The table below holds calculated values of maximum shift of a host atom and density of states near the Fermi level for 9 point defects in crystals that contain indium. All of them come from PBEsol runs in the unnamed code.

```
crystal,crystal structure,defect,max. shift of a host atom (Å),DOS within 0.4 eV of the Fermi level (states/eV per atom)
Sc6InCd,P-6m2,"Cd interstitial, cell of 25 atoms",1.533,1.244
LiIn2Ru,Heusler,"Li vacancy, cell of 31 atoms",0.107,0.469
Sc4InN3,P6_3/mmc,"Sc-on-In antisite, cell of 48 atoms",0.069,0.386
MnInCu4,P6_3mc,"Cu-on-Mn antisite, cell of 36 atoms",0.062,0.374
In2Ru,Fddd,"Ru vacancy, cell of 23 atoms",0.068,0.318
InAg6Sn,P4/mmm,"In vacancy, cell of 31 atoms",0.104,0.314
In2SbP,R3m,"P vacancy, cell of 27 atoms",1.523,0.283
In4BSb3As2,R3m,"In-on-As antisite (site 2 of 2), cell of 30 atoms",0.086,0.246
Ga6InSb5As2,R3m,"Sb-on-As antisite (next to 1 Ga and 3 In), cell of 42 atoms",0.146,0.047
```

The table reveals no clear link between the maximum shift of a host atom and the density of states near the Fermi level. The Cu-on-Mn antisite in MnInCu4 shows the smallest maximum shift of a host atom, 0.062 Å, and the Cd interstitial in Sc6InCd the largest, 1.533 Å.